**Calculated mean nearest-neighbour distance, Fermi velocity and formation energy of crystals that contain antimony**

We calculated the mean nearest-neighbour distance, Fermi velocity and formation energy of 10 crystals that contain antimony at the PBEsol level with the unnamed code. The values are listed in the table below. We note that the mean atomic mass follows from the composition and was not computed.

| crystal | mean nearest-neighbour distance (Å) | mean Fermi velocity (×10⁵ m/s) | formation energy (eV/atom) | mean atomic mass (u) |
|---|---|---|---|---|
| LaPtSb (P-6m2) | 2.86 | 3.8 | −1.1560 | 151.9 |
| Ag2AuSb (P-3m1) | 2.85 | 9.9 | 0.1046 | 133.6 |
| GaAuPdSb (P3m1) | 2.66 | 8.5 | −0.3050 | 123.7 |
| HoNiSb (half-Heusler) | 2.71 | 0.7 | −0.8442 | 115.1 |
| AuPdSiSb (P3m1) | 2.61 | 8.3 | −0.1632 | 113.3 |
| CuPdSnSb (P3m1) | 2.66 | 9.1 | −0.2841 | 102.6 |
| NaSbTe2 (P4/mmm) | 3.05 | 3.5 | −0.3394 | 100.0 |
| InAlSb2 (R-3m) | 2.89 | 8.0 | 0.0088 | 96.3 |
| TiNiSb (half-Heusler) | 2.54 | 2.3 | −0.5415 | 76.1 |
| AlSb (Cmcm) | 2.80 | 8.4 | 0.0219 | 74.4 |

Crystals with a higher formation energy generally also have a higher Fermi velocity, although the trend is not without exceptions. A comparison of InAlSb2 and GaAuPdSb runs against this tendency. InAlSb2 has the higher formation energy of the two (0.0088 eV/atom against −0.3050 eV/atom), while its Fermi velocity (8.0 ×10⁵ m/s) is lower than that of GaAuPdSb (8.5 ×10⁵ m/s). Taking the 3 entries that contain gold separately, we obtain a mean Fermi velocity of 8.9 ×10⁵ m/s, against 5.1 ×10⁵ m/s for the rest of the table.